Distance to the site's neighbours and change in volume per atom of point defects in crystals that contain zirconium

Below you'll find distance to the site's neighbours and change in volume per atom of 13 point defects in crystals that contain zirconium, as calculated with SevenNet-0 in SevenNet.

```
crystal     crystal structure                      defect  mean distance to neighbours (Å)  change in volume (%)
Zr3CN2                  P-3m1  Ta-doped, cell of 24 atoms                             2.29                 -1.30
ZrHfN2                  P-6m2   V-doped, cell of 36 atoms                             2.27                 -1.21
ZrHfTi2O8                Imm2                      25% Al                             1.98                 -0.84
ZrNbC2                   R-3m  Mn-doped, cell of 28 atoms                             2.27                 -0.70
ZrSiC2                 P6_3mc                     6.25% N                             1.99                 -0.67
Zr2CN                    R-3m  Hf-doped, cell of 28 atoms                             2.31                 -0.30
ZrH2                   I4/mmm   O-doped, cell of 48 atoms                             2.20                  1.00
ZrTiO4                   C2/m  Nb-doped, cell of 36 atoms                             2.02                  1.55
ZrN                 NiAs type                       25% C                             2.31                  1.83
Zr2TiPdSi4                 Pm                    12.5% Ga                             2.72                  2.30
BaZrO3       cubic perovskite  Br-doped, cell of 40 atoms                             2.51                  3.44
Zr2HfN3                 P-3m1                     16.7% F                             2.66                  5.10
ZrHfTi2Si4                 Pm                      25% In                             2.84                  8.48
```

The largest change in volume per atom in the table belongs to ZrHfTi2Si4 with 25% In at 8.48 %, and the smallest to Ta-doped Zr3CN2 at -1.30 %. In general, a larger change in volume per atom comes with a larger distance to the site's neighbours in this table. Not every crystal follows the trend. For ZrSiC2 with 6.25% N the change in volume per atom is -0.67 %, larger than the -1.30 % of Ta-doped Zr3CN2, and still its distance to the site's neighbours (1.99 Å) is smaller than that of Ta-doped Zr3CN2 (2.29 Å). Another case that goes against the trend is Nb-doped ZrTiO4 versus V-doped ZrHfN2. Nb-doped ZrTiO4 has the larger change in volume per atom (1.55 % against -1.21 %), yet its distance to the site's neighbours of 2.02 Å is smaller than the 2.27 Å of V-doped ZrHfN2. If you take the 4 crystals that contain carbon, their change in volume per atom averages -0.74 %, while the rest come to 2.41 %.